Computed work function and density of states near the Fermi level across a set of films that contain tellurium

For each of 14 films that contain tellurium, the following table gives the work function and density of states near the Fermi level as calculated with r2SCAN in VASP. Prior to computing the properties, each structure was relaxed with PBEsol.

```
crystal             crystal structure                     film  work function (eV)  DOS within 0.2 eV of the Fermi level (states/eV per atom)
Y5In10Au3Te12(001)                  –   9 Å, In at the surface               4.040                                                       0.37
IrTe2(100)                       C2/m                   10.0 Å               4.851                                                       0.44
Cu2GeTe3(100)                    Imm2                    6.4 Å               5.211                                                       0.74
Y5Sc10Au3Te12(001)                  –   9 Å, Sc at the surface               3.341                                                       0.74
GaIn4Te5(100)                    C2/m                   18.6 Å               4.424                                                       0.39
Ni3TeS2(001)                        –  14 Å, Te at the surface               4.108                                                       0.66
Nb5Te4(001)                      I4/m                    5.4 Å               4.083                                                       0.70
La2Sb2PTe(100)                      –    9 Å, P at the surface               4.439                                                       0.59
LaTe(001)                   rock salt                   12.8 Å               2.789                                                       0.69
GeSb2Te4(10-11)                  R-3m                    7.3 Å               4.624                                                       0.46
ZnNiAs2Te2(100)                Pmn2_1                    6.5 Å               4.575                                                       0.73
Pt3TeSe4S(010)                     Cm                    7.6 Å               5.061                                                       0.48
BiSbTe4(010)                     C2/m                    6.9 Å               4.744                                                       0.52
SbTe2I(001)                      Pmma                   17.0 Å               5.069                                                       0.20
```

A similar work function does not guarantee a similar density of states near the Fermi level: Y5In10Au3Te12(001) and Ni3TeS2(001) have 4.040 eV and 4.108 eV, respectively, but 0.37 states/eV per atom and 0.66 states/eV per atom. Comparing the work function with the density of states near the Fermi level across the table reveals no systematic trend. A mean density of states near the Fermi level of 0.44 states/eV per atom is found for the 4 entries that contain antimony, while the remaining entries give 0.59 states/eV per atom.